# Table: mean nearest-neighbour distance and density for crystals of space group C2/m that contain oxygen

This entry records the mean nearest-neighbour distance and density of 11 crystals of space group C2/m that contain oxygen. The values came from PET-OMat-S calculations run in UPET 0.3.1. Unlike the other columns, the mean atomic mass needs no calculation. The formula gives it.

```json
[
  {"crystal": "Ta2MnSnO8", "mean nearest-neighbour distance (Å)": 1.89, "mean atomic mass (u)": 55, "density (g/cm³)": 6.1},
  {"crystal": "Ba2LaSbO6", "mean nearest-neighbour distance (Å)": 2.21, "mean atomic mass (u)": 63, "density (g/cm³)": 6.3},
  {"crystal": "HfWO5", "mean nearest-neighbour distance (Å)": 1.92, "mean atomic mass (u)": 63, "density (g/cm³)": 7.2},
  {"crystal": "Al2Ga2SnO8", "mean nearest-neighbour distance (Å)": 1.86, "mean atomic mass (u)": 34, "density (g/cm³)": 4.9},
  {"crystal": "FeCuS2O8", "mean nearest-neighbour distance (Å)": 1.57, "mean atomic mass (u)": 26, "density (g/cm³)": 3.6},
  {"crystal": "LiInO", "mean nearest-neighbour distance (Å)": 2.03, "mean atomic mass (u)": 46, "density (g/cm³)": 4.5},
  {"crystal": "TaAlO4", "mean nearest-neighbour distance (Å)": 1.88, "mean atomic mass (u)": 45, "density (g/cm³)": 6.2},
  {"crystal": "Ca2VPtO6", "mean nearest-neighbour distance (Å)": 2.06, "mean atomic mass (u)": 42, "density (g/cm³)": 6.1},
  {"crystal": "La2LuAlO6", "mean nearest-neighbour distance (Å)": 2.05, "mean atomic mass (u)": 58, "density (g/cm³)": 7.4},
  {"crystal": "Si3SnO8", "mean nearest-neighbour distance (Å)": 1.82, "mean atomic mass (u)": 28, "density (g/cm³)": 5.1},
  {"crystal": "V2CdO6", "mean nearest-neighbour distance (Å)": 1.82, "mean atomic mass (u)": 34, "density (g/cm³)": 4.6}
]
```

Start with the extremes. Ba2LaSbO6 has the largest mean nearest-neighbour distance in the table, at 2.21 Å. FeCuS2O8 has the smallest, at 1.57 Å. Now compare mean nearest-neighbour distance and mean atomic mass. Crystals with a larger mean nearest-neighbour distance mostly have a higher mean atomic mass as well. This is a tendency, not a strict rule. Here is a case that breaks the rule. Ca2VPtO6 has a mean nearest-neighbour distance of 2.06 Å, Ta2MnSnO8 one of 1.89 Å. So the mean nearest-neighbour distance is larger for Ca2VPtO6. Its mean atomic mass is 42 u, though, and that is lower than 55 u for Ta2MnSnO8.